### Results for crystals of space group P4/mmm: volume per atom, effective electron mass and effective hole mass

The table below lists the volume per atom, effective electron mass and effective hole mass of 7 crystals of space group P4/mmm, calculated with rSCAN in VASP.

```
crystal    volume per atom (Å³)  electron mass (mₑ)  hole mass (mₑ)
BaZrAl2O6                  10.4               0.653            1.88
CsPbBrCl2                  37.9               0.230            0.20
BaSc2ZrO6                  12.9               0.836            1.01
YAlN2                      12.0               0.130            0.29
BaZrGa2O6                  11.3               0.681            1.18
CsSnI2Br                   45.8               0.094            0.05
Sr2NbAlO6                  12.2               0.422            1.27
```

As a rule, though not without exceptions, a larger effective hole mass goes together with a smaller volume per atom in this table. One departure from the trend: BaSc2ZrO6 has a larger effective hole mass than YAlN2 (1.01 mₑ versus 0.29 mₑ), while its volume per atom is larger (12.9 Å³ versus 12.0 Å³). A mean volume per atom of 11.7 Å³ is found for the 4 crystals that contain oxygen, compared with 31.9 Å³ for the remainder.